Using VASP with PBE+D3(BJ), density, volume per atom and formation energy were computed for 16 crystals that contain molybdenum, and these values make up the table below.

```
crystal     structure  density (g/cm³)  volume per atom (Å³)  formation energy (eV/atom)
TiMoS4             Pm            4.343                 17.34                     −1.0728
TaMo3S8          Imm2            5.714                 17.56                     −1.0398
MoSeS            Imm2            6.187                 18.52                     −0.8436
MoSeS              Cm            6.188                 18.51                     −0.8421
TaMo3Te2S6      P-6m2            6.623                 19.15                     −0.8184
W2Mo2Se5S3       P3m1            7.724                 18.82                     −0.7386
Mo2TeSeS2          Pm            6.518                 19.64                     −0.7154
TaWMo2Se8        P3m1            8.158                 20.16                     −0.6692
WMoSe4          P-3m1            8.325                 19.80                     −0.6161
MoSnSe2S2       P-6m2            5.837                 20.71                     −0.4204
MoN            I4/mmm            7.976                 11.45                     −0.2225
WMoTe4           C2/m            9.036                 24.20                     −0.1696
WMoTe4          P-6m2            9.035                 24.20                     −0.1683
ReW2MoTe8          Pm            9.398                 24.60                     −0.0956
MoAsI             R3m            7.758                 21.25                     −0.0870
WMoI2N2         P-6m2            9.801                 15.86                      0.4209
```

Of all entries, WMoI2N2 shows the highest density (9.801 g/cm³), while TiMoS4 shows the lowest (4.343 g/cm³). Next, set formation energy against density. On the whole, the crystals with a higher formation energy are those with a higher density.

Compare MoSnSe2S2 with TaMo3Te2S6. With −0.4204 eV/atom against −0.8184 eV/atom, MoSnSe2S2 has the higher formation energy, and still its density is lower: 5.837 g/cm³ against 6.623 g/cm³. Among the crystals, 8 contain sulfur. Their mean density is 6.142 g/cm³, while that of the others is 8.686 g/cm³.